**Crystals of space group Pmma that contain iodine, lattice parameter a and lattice parameter b from calculation**

The table lists the calculated lattice parameter a and lattice parameter b of 7 crystals of space group Pmma that contain iodine, obtained with PBEsol in VASP 6.6.1.

```
crystal    a (Å)  b (Å)
AuP2I    12.0622   3.65
AsTe2I   11.1980   4.00
AuTe2I   12.3885   4.07
HgTe2I   11.8979   4.25
SbTe2I   11.5483   4.26
AuHgTeI   9.6844   4.76
AgHgTeI  10.5812   4.93
```

Crystals with a larger lattice parameter b generally have a smaller lattice parameter a. The tendency does not hold for HgTe2I and AsTe2I: the lattice parameter b of HgTe2I is larger (4.25 Å against 4.00 Å), while its lattice parameter a is larger (11.8979 Å against 11.1980 Å). The mean lattice parameter a is 10.7212 Å for the 3 crystals that contain mercury and 11.7993 Å for the remainder.